## Record of density and mean nearest-neighbour distance for crystals that contain boron

Runs in UPET with PET-MAD-S 1.6 gave the density and mean nearest-neighbour distance of the 16 crystals that contain boron listed in the table. The mean atomic mass was added from the formula and did not come from the calculations.

| crystal | density (g/cm³) | mean atomic mass (u) | mean nearest-neighbour distance (Å) |
|---|---|---|---|
| Al2InBN4 (P-42m) | 4.779 | 29.5 | 1.7738 |
| GaB2As3 (P3m1) | 5.321 | 52.7 | 2.1267 |
| B3SbAsN (P3m1) | 5.305 | 40.5 | 1.8668 |
| HgSiB2C (Pmn2_1) | 6.368 | 52.5 | 1.8720 |
| Mo3B2 (P4/mbm) | 8.989 | 61.9 | 2.1937 |
| ScAl2BN4 (Pm) | 3.448 | 20.7 | 1.7630 |
| AlBSbAs (Pmc2_1) | 4.753 | 58.6 | 2.2736 |
| ScAl2BSb4 (P3m1) | 4.443 | 74.6 | 2.5492 |
| AlGaInBP4 (Pm) | 3.757 | 43.3 | 2.2063 |
| YRuB (P-62m) | 7.305 | 66.9 | 2.5289 |
| Al3B4N7 (R3m) | 3.368 | 15.9 | 1.6184 |
| GaAgB4C4 (P2/m) | 4.358 | 26.9 | 1.6932 |
| Ta3SiB2 (P-3m1) | 12.079 | 98.8 | 2.3195 |
| TaGe2B (R3m) | 9.207 | 84.3 | 2.3630 |
| B2AsN (P-4m2) | 4.771 | 27.6 | 1.7881 |
| Be2TlBO3F2 (R32) | 4.733 | 35.5 | 1.6046 |

Of the crystals in the table, ScAl2BSb4 had the largest mean nearest-neighbour distance (2.5492 Å) and Be2TlBO3F2 the smallest mean nearest-neighbour distance (1.6046 Å). Crystals with a higher mean atomic mass mostly had a larger mean nearest-neighbour distance as well. Be2TlBO3F2 and ScAl2BN4 were one exception. Although Be2TlBO3F2 had the higher mean atomic mass (35.5 u, against 20.7 u for ScAl2BN4), its mean nearest-neighbour distance of 1.6046 Å was smaller than the 1.7630 Å of ScAl2BN4.

Calculations like these do not tell whether a crystal can be made. Some of the crystals listed exist only on paper.